All entries in the table come from optB88-vdW calculations in CP2K and give the minimum direct gap, density and mean nearest-neighbour distance of 8 crystals that contain tantalum.

```
crystal    structure  minimum direct gap (eV)  density (g/cm³)  mean nearest-neighbour distance (Å)
RbLiTa2O6       Pmm2                      2.5            7.128                               2.0310
TaReMo2S8       Imm2                      1.4            6.138                               2.4196
TaAlO4         P-4m2                      3.1            7.570                               1.9074
Ca2TaBiO6       I4/m                      2.7            6.561                               2.1146
Ta2O5           C2/c                      3.4            8.794                               1.8953
LuTaO4         P-4m2                      2.7           10.356                               2.0741
ScTaO4         P-4m2                      3.0            7.569                               2.0118
TaCu3Se4       P-43m                      2.0            6.127                               2.4770
```

TaCu3Se4 sits at the bottom of the density range with 6.127 g/cm³, and LuTaO4 at the top with 10.356 g/cm³. In most cases, the larger the mean nearest-neighbour distance, the lower the density. LuTaO4 runs against this trend: its mean nearest-neighbour distance is larger than that of TaAlO4 (2.0741 Å against 1.9074 Å), yet its density is higher (10.356 g/cm³ against 7.570 g/cm³).